Listed below are the density of states near the Fermi level and lattice parameter a of 8 crystals of space group P4/mmm, as calculated with HSEsol in the unnamed code. Unlike the other columns, the mean atomic mass was not calculated but taken from the formula.

```
crystal,mean atomic mass (u),DOS within 0.2 eV of the Fermi level (states/eV per atom),a (Å)
CdPbS2,96,0.1,4.005
GaPd5P,90,0.1,3.854
GaNi5P,56,0.1,3.532
CdSnS2,74,0.1,3.935
GaAu5P,155,0.3,4.245
CuPd2Sn,99,0.3,3.970
GaRh5P,88,0.4,3.875
Ti3Co2Cu,54,0.8,2.938
```

Across the table, a larger lattice parameter a is mostly found in crystals whose mean atomic mass is higher. Against this tendency, GaPd5P has a higher mean atomic mass than CdSnS2 (90 u against 74 u) but a smaller lattice parameter a (3.854 Å against 3.935 Å). At the top end of the lattice parameter a range stands GaAu5P with 4.245 Å. The bottom end is Ti3Co2Cu with 2.938 Å.